## Crystals that contain tin: density of states near the Fermi level, Fermi velocity, Young's modulus and formation energy

The numbers below are calculated, not measured: density of states near the Fermi level, Fermi velocity, Young's modulus and formation energy for 6 crystals that contain tin, obtained with PBE in CP2K 2026.2.

| crystal | structure | DOS within 0.2 eV of the Fermi level (states/eV per atom) | mean Fermi velocity (×10⁵ m/s) | Young's modulus (GPa) | formation energy (eV/atom) |
|---|---|---|---|---|---|
| SnPb3 | R3m | 0.228 | 7.52 | 29.9 | 0.1910 |
| InAuSn2 | P-3m1 | 0.374 | 9.02 | 32.2 | -0.0541 |
| GeSn2Pb | Pmm2 | 0.158 | 5.91 | 47.4 | 0.1207 |
| SnSb | rock salt | 0.473 | 13.04 | 64.1 | 0.0174 |
| Hf2GeSn | R3m | 0.492 | 4.37 | 104.5 | 0.0768 |
| FeRu2Sn | Heusler | 0.565 | 3.64 | 222.3 | 0.0715 |

The highest Young's modulus in the table belongs to FeRu2Sn (222.3 GPa). The lowest belongs to SnPb3 (29.9 GPa). There is a general tendency for the Young's modulus to be higher when the density of states near the Fermi level is higher, but it is a tendency, not a strict rule. Compare SnPb3 with GeSn2Pb. Although SnPb3 has the higher density of states near the Fermi level, 0.228 states/eV per atom against 0.158 states/eV per atom, its Young's modulus of 29.9 GPa is lower than that of GeSn2Pb, 47.4 GPa.